**The density of states near the Fermi level, mean nearest-neighbour distance and work function of films that contain zirconium from calculation**

The table lists the density of states near the Fermi level, mean nearest-neighbour distance and work function of 6 films that contain zirconium, calculated with PBEsol in GPAW 26.7.0.

```
crystal,crystal structure,film,DOS within 0.2 eV of the Fermi level (states/eV per atom),mean nearest-neighbour distance (Å),work function (eV)
ZrCuSiP(100),P4/nmm,3.6 Å,0.41,2.37,4.6
ZrGe(001),rock salt,5.4 Å,0.42,2.74,4.4
ZrSi2(001),Cmcm,7.3 Å,0.39,2.51,4.3
ZrSi(001),Pnma,10.6 Å,0.69,2.56,3.9
Zr2Hf2CuAu(100),C2/m,5.6 Å,1.99,2.77,3.9
ZrTiSiGe(001),P2_1/m,13.6 Å,0.70,2.55,2.9
```

The density of states near the Fermi level ranges from 0.39 states/eV per atom for ZrSi2(001) to 1.99 states/eV per atom for Zr2Hf2CuAu(100). Ordered by density of states near the Fermi level, the crystals fall roughly into the reverse order of work function. One departure from this trend concerns ZrCuSiP(100) and ZrSi2(001). Although the density of states near the Fermi level of ZrCuSiP(100) is higher (0.41 states/eV per atom versus 0.39 states/eV per atom), its work function is larger (4.6 eV versus 4.3 eV). The density of states near the Fermi level is 0.69 states/eV per atom for ZrSi(001) and 0.70 states/eV per atom for ZrTiSiGe(001), nearly equal, whereas the work function is clearly different at 3.9 eV and 2.9 eV respectively.